# Crystals that contain hafnium and their band gaps

Calculations with VASP 6.6.1 at the r2SCAN level furnish the band gaps of the 10 crystals that contain hafnium collected in the following table. The crystal structures had previously been relaxed with PBEsol. The mean atomic mass requires no calculation, being determined by the composition.

```
crystal,mean atomic mass (u),band gap (eV)
ZrHfNi2Si4 (Pm),62.4,0.000
Hf2Ge3SnO9 (P3m1),55.8,3.240
Hf2VC3 (I4/mmm),74.0,0.000
ZrHfSn2O8 (Pm),52.9,3.222
HfSnPb2O6 (I4mm),80.8,2.868
Hf2VRh (P4/mmm),127.7,0.000
HfSnO4 (P2_12_12),60.2,3.786
Hf5Nb3C8 (P4/mmm),79.2,0.000
ZrHfSiGeO8 (I-4),41.5,4.931
HfSiO4 (Fmmm),45.1,4.826
```

On the whole, crystals with a larger band gap have a lower mean atomic mass, though the tendency is not without exceptions. Compare HfSnPb2O6 with ZrHfNi2Si4. With 2.868 eV against 0.000 eV, HfSnPb2O6 has a larger band gap, yet its mean atomic mass of 80.8 u is higher than the 62.4 u of ZrHfNi2Si4. Those crystals that contain oxygen, 6 in number, average 3.812 eV in band gap, whereas the rest average 0.000 eV.